## Calculated electron affinity and surface energy of films that contain sulfur

This table gives electron affinity and surface energy for 8 films that contain sulfur. Calculations done in GPAW at the LDA level.

```
crystal          crystal structure    film  electron affinity (eV)  surface energy (J/m²)
Bi3SbTe4S2(010)                 Cm   6.3 Å                   4.540                  0.517
Zn3SeS2(100)                  Imm2   5.7 Å                   3.978                  0.642
MgZn2S3(010)                    Cc  11.5 Å                   3.639                  0.684
PdPtSe2S2(001)              P2_1/c   5.6 Å                   4.545                  0.489
Cu2SnS3(010)                    Cc  11.3 Å                   4.980                  0.625
SrS(001)                 rock salt  17.7 Å                   2.569                  0.511
PbS(001)                 rock salt  17.5 Å                   3.804                  0.313
ZrSnS4(110)                   Imma   5.1 Å                   5.298                  0.505
```

The electron affinity of ZrSnS4(110) is the largest here, 5.298 eV. That of SrS(001) is the smallest, 2.569 eV. Electron affinity shows no clear dependence on surface energy in these rows. Surface energy is almost equal for Bi3SbTe4S2(010) and SrS(001), at 0.517 J/m² and 0.511 J/m². But electron affinity is 4.540 eV for Bi3SbTe4S2(010) and 2.569 eV for SrS(001).